Using FLEUR with LDA, the minimum direct gaps were calculated for 7 crystals that contain carbon, and the table below gives the values. The crystal structures had been relaxed beforehand with rev-vdW-DF2. As for the mean atomic mass, it follows from the formula rather than from the calculations.

| crystal | structure | minimum direct gap (eV) | mean atomic mass (u) |
|---|---|---|---|
| SiC | P6_3mc | 3.1 | 20.05 |
| GeC | P6_3/mmc | 0.5 | 42.32 |
| SiC | P-6m2 | 1.8 | 20.05 |
| ZrPbCO | P3m1 | 0.4 | 81.61 |
| SiC | P6_3/mmc | 0.9 | 20.05 |
| SiC | zinc blende | 4.5 | 20.05 |
| GeSiC2 | P-6m2 | 1.6 | 31.18 |

Where the mean atomic mass is higher, the minimum direct gap is mostly smaller. For GeSiC2 and SiC (P6_3/mmc) the tendency does not hold. With 31.18 u, the mean atomic mass of GeSiC2 is higher than the 20.05 u of SiC (P6_3/mmc), yet its minimum direct gap, 1.6 eV, is larger than 0.9 eV. With 4.5 eV, SiC (zinc blende) shows the largest minimum direct gap of the set, whereas ZrPbCO, at 0.4 eV, shows the smallest minimum direct gap.